Computed gap between filled and empty levels, distance to the site's neighbours, change in volume per atom and maximum atomic spin moment for a set of copper-doped crystals

The following table gives 10 copper-doped crystals together with their gap between filled and empty levels, distance to the site's neighbours, change in volume per atom and maximum atomic spin moment, as obtained from r2SCAN calculations run in VASP.

<table>
<tr><th>crystal</th><th>crystal structure</th><th>defect</th><th>gap between filled and empty levels (eV)</th><th>mean distance to neighbours (Å)</th><th>change in volume (%)</th><th>max. spin moment of an atom (μB)</th></tr>
<tr><td>ZnGeO3</td><td>R-3</td><td>Cu-doped, cell of 40 atoms</td><td>0.00</td><td>2.018</td><td>-0.116</td><td>0.672</td></tr>
<tr><td>MgZn3O4</td><td>P3m1</td><td>Cu-doped, cell of 32 atoms</td><td>0.42</td><td>1.980</td><td>-0.085</td><td>0.683</td></tr>
<tr><td>ZrHfO4</td><td>I4_1/a</td><td>Cu-doped, cell of 24 atoms</td><td>0.33</td><td>1.947</td><td>-1.044</td><td>0.373</td></tr>
<tr><td>Cd2SnO4</td><td>Pbam</td><td>Cu-doped, cell of 28 atoms</td><td>0.80</td><td>2.241</td><td>-1.289</td><td>0.632</td></tr>
<tr><td>BaSi2</td><td>Pnma</td><td>Cu-doped, cell of 24 atoms</td><td>0.00</td><td>2.461</td><td>-0.931</td><td>0.069</td></tr>
<tr><td>MgH2</td><td>rutile</td><td>Cu-doped, cell of 48 atoms</td><td>0.22</td><td>1.774</td><td>-1.929</td><td>0.420</td></tr>
<tr><td>KMnF3</td><td>cubic perovskite</td><td>Cu-doped, cell of 40 atoms</td><td>0.00</td><td>2.086</td><td>-1.657</td><td>4.567</td></tr>
<tr><td>Ba2MgWO6</td><td>Fm-3m</td><td>Cu-doped, cell of 40 atoms</td><td>0.00</td><td>2.124</td><td>-0.002</td><td>0.647</td></tr>
<tr><td>MgZn2O3</td><td>P3m1</td><td>Cu-doped, cell of 24 atoms</td><td>0.00</td><td>1.987</td><td>-0.195</td><td>0.616</td></tr>
<tr><td>Mg2ZnO3</td><td>P-6m2</td><td>Cu-doped, cell of 48 atoms</td><td>1.15</td><td>2.059</td><td>0.021</td><td>0.675</td></tr>
</table>

We looked for a connection between gap between filled and empty levels and distance to the site's neighbours in these data but found none that is clear.